For 9 films that contain manganese I calculated the surface energy, work function, density of states near the Fermi level and net spin moment per atom with PBEsol, using GPAW 26.7.0, and collected the results below.

```
crystal          crystal structure    film  surface energy (J/m²)  work function (eV)  DOS within 0.2 eV of the Fermi level (states/eV per atom)  net moment per atom (μB)
NbMn(010)                     Cmmm  11.1 Å                   2.25                4.53                                                      1.096                     0.356
YMnSi(100)                  P4/nmm   5.8 Å                   1.83                3.37                                                      0.929                     0.533
TiMnGa2(110)                  Pmmm   8.8 Å                   1.46                4.46                                                      0.865                     0.529
LaMn2Si2(101)               I4/mmm   3.7 Å                   2.03                4.72                                                      0.849                     1.194
MnPd(110)                CsCl type  17.4 Å                   1.56                4.61                                                      0.503                     2.207
Mn2PdPt(110)                  Pmmm   4.4 Å                   1.60                4.57                                                      0.466                     2.276
MnO(001)                 rock salt   8.7 Å                   0.58                3.17                                                      0.378                     2.343
Mn2AgPdAs2(001)              P-4m2   6.5 Å                   0.72                4.21                                                      0.264                     1.494
MnZnO2(11-20)                P-6m2   5.3 Å                   0.89                3.56                                                      0.185                     1.211
```

There is a rough trend. A higher surface energy usually comes with a higher density of states near the Fermi level. This does not hold for Mn2PdPt(110) and TiMnGa2(110), though: the surface energy of Mn2PdPt(110) is higher (1.60 J/m² compared with 1.46 J/m²), yet its density of states near the Fermi level is lower than that of TiMnGa2(110) (0.466 states/eV per atom compared with 0.865 states/eV per atom). The highest surface energy belongs to NbMn(010) (2.25 J/m²), the lowest to MnO(001) (0.58 J/m²).